The table summarizes the bulk modulus, Young's modulus and effective electron mass computed for 7 crystals of space group I4mm, using the PBEsol method as implemented in the unnamed plane-wave code.

```
crystal       bulk modulus (GPa)  Young's modulus (GPa)  electron mass (mₑ)
LaBiTeO2                      74                  87.73                 0.2
BaSr3Sb2O                     40                  64.04                 0.2
BaSr2CaSb2O                   38                  58.89                 0.2
Cs2InAgBrCl5                  31                  31.44                 0.2
Th4Se3SO4                    134                 171.07                 0.5
Ba4I2BrClF4                   30                  39.25                 0.5
Cs2PtCl5F                     11                  16.45                 1.0
```

- As a general tendency, crystals whose Young's modulus is higher also have a higher bulk modulus.
- This tendency is not followed by Ba4I2BrClF4 and Cs2InAgBrCl5. Although the Young's modulus of Ba4I2BrClF4 is higher (39.25 GPa against 31.44 GPa), its bulk modulus of 30 GPa is lower than the 31 GPa of Cs2InAgBrCl5.
- The 3 crystals that contain chlorine show a mean bulk modulus of 24 GPa, compared with 72 GPa for the remaining ones.
- The upper end of the bulk modulus range is occupied by Th4Se3SO4 (134 GPa) and the lower end by Cs2PtCl5F (11 GPa).